Calculated values of band gap and effective hole mass for 9 crystals of three elements follow. All runs used PBE+rVV10L+U in VASP. Structure relaxation was done separately, with PBEsol.

```
crystal    structure  band gap (eV)  hole mass (mₑ)
CdGeN2          R-3m          0.356           0.602
Zn2TeSe           P2          0.623           0.155
FeSbO3          P4mm          0.758           0.490
ZnGeN2          R-3m          1.018           0.681
MgGeN2          R-3m          2.433           0.711
Si3SnO8           C2          3.521           3.760
Na5Br2Cl3       Immm          4.264           1.281
Si3GeO8           C2          4.548           2.485
TiSi3O8           C2          4.992           2.872
```

The effective hole mass ranges from 0.155 mₑ for Zn2TeSe to 3.760 mₑ for Si3SnO8. Crystals with a larger band gap mostly have a larger effective hole mass. One exception: Si3GeO8 has a larger band gap than Si3SnO8 (4.548 eV against 3.521 eV), while its effective hole mass is smaller (2.485 mₑ against 3.760 mₑ). Mean effective hole mass: 3.039 mₑ for the 3 crystals that contain silicon, 0.653 mₑ for the rest.